## Distance to the site's neighbours and density of states near the Fermi level of niobium-doped crystals that contain zirconium from calculation

In what follows, 9 niobium-doped crystals that contain zirconium are compared by their distance to the site's neighbours and density of states near the Fermi level, all calculated with PBEsol in Quantum ESPRESSO 7.5.

```
crystal   crystal structure                                                              defect  mean distance to neighbours (Å)  DOS within 0.4 eV of the Fermi level (states/eV per atom)
ZrTiN2                P-6m2                                          Nb-doped, cell of 36 atoms                           2.1922                                                      0.315
Zr2Ir                I4/mcm                                          Nb-doped, cell of 24 atoms                           3.1913                                                      1.120
ZrV2            cubic Laves                                          Nb-doped, cell of 24 atoms                           2.9979                                                      1.721
ZrHf                WC type  Nb-doped, +2% biaxial strain in the (0001) plane, cell of 36 atoms                           3.1376                                                      1.003
ZrZnNi4               F-43m                                          Nb-doped, cell of 24 atoms                           2.7645                                                      0.731
ZrZn2           cubic Laves                                          Nb-doped, cell of 24 atoms                           3.0071                                                      0.931
Zr                      hcp                                          Nb-doped, cell of 36 atoms                           3.1263                                                      1.201
ZrN               rock salt                                          Nb-doped, cell of 32 atoms                           2.2722                                                      0.310
ZrHfTiN3               P3m1                                          Nb-doped, cell of 24 atoms                           2.2090                                                      0.333
```

Of the crystals listed, Nb-doped Zr2Ir has the largest distance to the site's neighbours, 3.1913 Å, and Nb-doped ZrTiN2 the smallest, 2.1922 Å. Broadly, the density of states near the Fermi level and the distance to the site's neighbours move in the same direction: the higher the one, the larger the other, with some exceptions. One exception is Nb-doped ZrV2: its density of states near the Fermi level is higher than that of Nb-doped ZrHf (1.721 states/eV per atom against 1.003 states/eV per atom), yet its distance to the site's neighbours, 2.9979 Å, is smaller than that of Nb-doped ZrHf, 3.1376 Å. Splitting the table, the 3 crystals that contain nitrogen average 2.2245 Å in distance to the site's neighbours, and the rest 3.0374 Å.